### Calculated change in volume per atom and distance to the site's neighbours for scandium-doped crystals

Below are change in volume per atom and distance to the site's neighbours of 14 scandium-doped crystals. We calculated them with UPET 0.3.1 at the PET-OMat-S+D3(BJ) level.

<table>
<tr><th>crystal</th><th>crystal structure</th><th>defect</th><th>change in volume (%)</th><th>mean distance to neighbours (Å)</th></tr>
<tr><td>ThSnI6</td><td>P-31c</td><td>Sc-doped, cell of 32 atoms</td><td>-2.356</td><td>2.8883</td></tr>
<tr><td>MoS2</td><td>P6_3/mmc</td><td>Sc-doped, +0.75% biaxial strain in the (0001) plane, cell of 24 atoms</td><td>-1.063</td><td>2.4744</td></tr>
<tr><td>BiSb3Te6</td><td>Cm</td><td>Sc-doped, cell of 30 atoms</td><td>-0.392</td><td>2.9510</td></tr>
<tr><td>ZrHf2Se6</td><td>P-3m1</td><td>Sc-doped, cell of 36 atoms</td><td>-0.265</td><td>2.6808</td></tr>
<tr><td>ZrSe2</td><td>CdI2 type</td><td>Sc-doped, cell of 27 atoms</td><td>-0.077</td><td>2.6903</td></tr>
<tr><td>ZrHfO4</td><td>Pmn2_1</td><td>Sc-doped, cell of 24 atoms</td><td>-0.030</td><td>2.1193</td></tr>
<tr><td>ZrHf2Se5S</td><td>P3m1</td><td>Sc-doped, cell of 63 atoms</td><td>-0.024</td><td>2.6861</td></tr>
<tr><td>WSe2</td><td>P6_3/mmc</td><td>Sc-doped, −4.5% biaxial strain in the (0001) plane, cell of 24 atoms</td><td>0.069</td><td>2.5743</td></tr>
<tr><td>ZrHf3O8</td><td>Pmm2</td><td>Sc-doped, cell of 24 atoms</td><td>0.162</td><td>2.0957</td></tr>
<tr><td>TaP</td><td>I4_1md</td><td>Sc-doped, cell of 36 atoms</td><td>0.620</td><td>2.5476</td></tr>
<tr><td>WTeSe</td><td>P3m1</td><td>Sc-doped, cell of 36 atoms</td><td>0.835</td><td>2.6442</td></tr>
<tr><td>ZnS</td><td>P6_3mc</td><td>Sc-doped, cell of 36 atoms</td><td>1.186</td><td>2.4428</td></tr>
<tr><td>GaN</td><td>wurtzite</td><td>Sc-doped, cell of 36 atoms</td><td>1.272</td><td>2.0605</td></tr>
<tr><td>Sr2Ti3O8</td><td>C2/m</td><td>Sc-doped, cell of 26 atoms</td><td>2.359</td><td>2.1193</td></tr>
</table>

Crystals with a larger distance to the site's neighbours mostly have a smaller change in volume per atom. The tendency does not hold for Sc-doped ZrHf2Se5S compared with Sc-doped MoS2. Sc-doped ZrHf2Se5S has the larger distance to the site's neighbours, 2.6861 Å against 2.4744 Å. Its change in volume per atom of -0.024 % is still larger than the -1.063 % of Sc-doped MoS2.

The largest change in volume per atom in the table belongs to Sc-doped Sr2Ti3O8, at 2.359 %. The smallest belongs to Sc-doped ThSnI6, at -2.356 %. The distance to the site's neighbours of Sc-doped MoS2 (2.4744 Å) is close to that of Sc-doped ZnS (2.4428 Å). The change in volume per atom, however, is -1.063 % for Sc-doped MoS2 and 1.186 % for Sc-doped ZnS.